Crystals that contain lead: shortest interatomic distances

This file holds shortest interatomic distances for 15 crystals that contain lead. The values come from PBEsol calculations run in the unnamed plane-wave code. Note on mean atomic mass: it is derived from the formula alone.

<table>
<tr><th>crystal</th><th>shortest distance (Å)</th><th>mean atomic mass (u)</th></tr>
<tr><td>PbTiO3 (P4mm)</td><td>1.762</td><td>60.6</td></tr>
<tr><td>VPbO3 (cubic perovskite)</td><td>1.922</td><td>61.2</td></tr>
<tr><td>NiPbO3 (R3c)</td><td>1.938</td><td>62.8</td></tr>
<tr><td>PbZrO3 (cubic perovskite)</td><td>2.071</td><td>69.3</td></tr>
<tr><td>PbO2 (rutile)</td><td>2.174</td><td>79.7</td></tr>
<tr><td>PbO2 (Pnma)</td><td>2.206</td><td>79.7</td></tr>
<tr><td>Zr2PbC (P6_3/mmc)</td><td>2.296</td><td>100.4</td></tr>
<tr><td>Mo6PbS8 (R-3)</td><td>2.372</td><td>69.3</td></tr>
<tr><td>CsPbCl3 (cubic perovskite)</td><td>2.809</td><td>89.3</td></tr>
<tr><td>PbS (rock salt)</td><td>2.951</td><td>119.6</td></tr>
<tr><td>PbSe (rock salt)</td><td>3.051</td><td>143.1</td></tr>
<tr><td>SrPb (Cmcm)</td><td>3.093</td><td>147.4</td></tr>
<tr><td>PbI2 (CdI2 type)</td><td>3.184</td><td>153.7</td></tr>
<tr><td>PbI2 (2H-MoS2 type)</td><td>3.202</td><td>153.7</td></tr>
<tr><td>Ca3Pb (Cu3Au type)</td><td>3.530</td><td>81.9</td></tr>
</table>

The table shows a trend. Where the mean atomic mass is higher, the shortest interatomic distance is mostly larger. One exception is PbSe. It has a higher mean atomic mass than Ca3Pb (143.1 u against 81.9 u), but its shortest interatomic distance is smaller (3.051 Å against 3.530 Å).